**Calculated density of states near the Fermi level, mean nearest-neighbour distance and surface energy for films with (100) faces that contain nitrogen**

Below, the density of states near the Fermi level, mean nearest-neighbour distance and surface energy of 16 films with (100) faces that contain nitrogen are shown. These values were obtained from PBE calculations in VASP 6.6.1.

```
crystal          crystal structure    film  DOS within 0.2 eV of the Fermi level (states/eV per atom)  mean nearest-neighbour distance (Å)  surface energy (J/m²)
Al5As2N3(100)                I-4m2   7.1 Å                                                      0.051                                 2.03                    0.8
Ga3AsN2(100)                 I-4m2   7.0 Å                                                      0.094                                 2.02                    0.7
Hf5C2N3(100)                  R-3m  11.1 Å                                                      0.315                                 2.18                    3.4
Hf3CN2(100)                   C2/m  14.6 Å                                                      0.380                                 2.22                    3.4
Zr4Hf2C3N3(100)               C2/m   9.8 Å                                                      0.427                                 2.20                    3.1
ZrTiN2(100)                   Pmmn   9.3 Å                                                      0.444                                 2.09                    2.3
Ti4NbN5(100)                  I4/m  13.5 Å                                                      0.448                                 2.05                    1.7
SrN2(100)                   I4/mmm  13.5 Å                                                      0.622                                 1.68                    0.6
WMoN2(100)                    Imm2   4.3 Å                                                      0.692                                 2.09                    1.9
TiTaN(100)                    Cmmm  14.0 Å                                                      0.710                                 2.09                    2.2
TaNbN(100)                  P4/nmm   6.3 Å                                                      0.791                                 2.12                    2.4
Ti4CN(100)                    Cmmm  14.1 Å                                                      0.802                                 2.08                    2.6
Ti3VCN(100)                   Imm2   6.1 Å                                                      0.823                                 2.01                    2.0
Hf4CN(100)                    Cmmm   7.6 Å                                                      0.836                                 2.23                    2.4
TiMoN(100)                   I-4m2   6.4 Å                                                      0.879                                 2.04                    1.8
ZrTiN(100)                  Pmn2_1   6.4 Å                                                      1.031                                 2.04                    2.2
```

When the crystals are compared, a higher surface energy is usually matched by a larger mean nearest-neighbour distance. Hf5C2N3(100) is an exception. Its surface energy is higher than that of Hf4CN(100) (3.4 J/m² against 2.4 J/m²). Yet its mean nearest-neighbour distance, 2.18 Å, is smaller than that of Hf4CN(100), 2.23 Å.